# Elastic constant C44, elastic constant C12, lattice parameter a and elastic constant C11 for crystals of the CsCl type

Each of the 11 crystals of the CsCl type below appears with its elastic constant C44, elastic constant C12, lattice parameter a and elastic constant C11, computed with PBE in Quantum ESPRESSO.

```
crystal,C44 (GPa),C12 (GPa),a (Å),C11 (GPa)
InPb,12,39.0,3.909,34.9
AgPb,13,52.1,3.662,57.5
MgAu,50,72.6,3.303,99.4
ZrRu,63,108.3,3.272,332.8
HfRu,80,108.5,3.248,374.7
MnZn,107,111.2,3.022,93.3
TiRu,87,115.1,3.081,414.9
ZnAu,47,115.8,3.181,125.7
GaNi,81,142.1,2.919,172.9
TiPt,50,202.1,3.176,155.1
VRu,102,212.7,3.006,328.9
```

Among these crystals, the largest lattice parameter a belongs to InPb, at 3.909 Å, and the smallest to GaNi, at 2.919 Å. Where the elastic constant C12 is higher, the lattice parameter a is in most cases smaller. This does not hold for ZnAu and MnZn. The elastic constant C12 of ZnAu is higher (115.8 GPa against 111.2 GPa), while its lattice parameter a is larger (3.181 Å against 3.022 Å). Replacing one element by the next heavier member of its group does not move the lattice parameter a consistently one way: TiRu 3.081 Å, ZrRu 3.272 Å, HfRu 3.248 Å.